Table of basal-plane Drude plasma energy, basal-plane product of resistivity and mean free path, volume per atom and formation energy: crystals that contain carbon

The table below lists the basal-plane Drude plasma energy, basal-plane product of resistivity and mean free path, volume per atom and formation energy of 14 crystals that contain carbon, all calculated with r2SCAN in the unnamed code.

```
crystal,structure,basal-plane Drude plasma energy (eV),basal-plane product of resistivity and mean free path (×10⁻¹⁶ Ω m²),volume per atom (Å³),formation energy (eV/atom)
NbAlC2,P-6m2,2.137,39.383,10.740,0.034
Nb2WCN2,P-6m2,2.469,23.205,10.828,-0.744
MoSi2C3,P3m1,2.903,21.612,11.179,0.040
TiWC,I-4m2,3.159,17.458,12.852,-0.434
ZrTi2C3,P-3m1,3.604,26.297,11.125,-0.991
HfNbC2,P-6m2,4.106,10.871,12.297,-0.273
HfTiC,R3m,4.130,10.924,14.739,-0.757
NbVC2,P-6m2,4.623,10.906,11.949,-0.477
NbW2C3,P-6m2,4.676,11.013,10.765,-0.239
Nb3C2,P-3m1,4.719,10.778,13.084,-0.624
Ti2TaC3,P-3m1,5.323,12.387,10.486,-0.990
TaC,WC type,6.003,5.983,11.495,-0.299
Ta2GaC,R3m,6.005,9.701,14.133,-0.604
TaNb2C3,P-3m1,7.190,8.058,11.205,-0.714
```

There is a general tendency for the basal-plane Drude plasma energy to decrease as the basal-plane product of resistivity and mean free path increases, with some departures from it. A case that does not fit is the comparison of Ti2TaC3 (basal-plane product of resistivity and mean free path 12.387 ×10⁻¹⁶ Ω m², basal-plane Drude plasma energy 5.323 eV) with HfNbC2 (basal-plane product of resistivity and mean free path 10.871 ×10⁻¹⁶ Ω m², basal-plane Drude plasma energy 4.106 eV), where the larger basal-plane product of resistivity and mean free path is accompanied by a higher basal-plane Drude plasma energy. A second departure is seen for ZrTi2C3 relative to MoSi2C3: the basal-plane product of resistivity and mean free path of ZrTi2C3 is larger, 26.297 ×10⁻¹⁶ Ω m² versus 21.612 ×10⁻¹⁶ Ω m², whereas its basal-plane Drude plasma energy is higher, 3.604 eV versus 2.903 eV. Among the crystals listed, NbAlC2 has the largest basal-plane product of resistivity and mean free path, at 39.383 ×10⁻¹⁶ Ω m², while TaC has the smallest, at 5.983 ×10⁻¹⁶ Ω m². Splitting the table by whether the crystals contain tantalum gives mean basal-plane products of resistivity and mean free path of 9.032 ×10⁻¹⁶ Ω m² for those 4 and 18.245 ×10⁻¹⁶ Ω m² for the rest.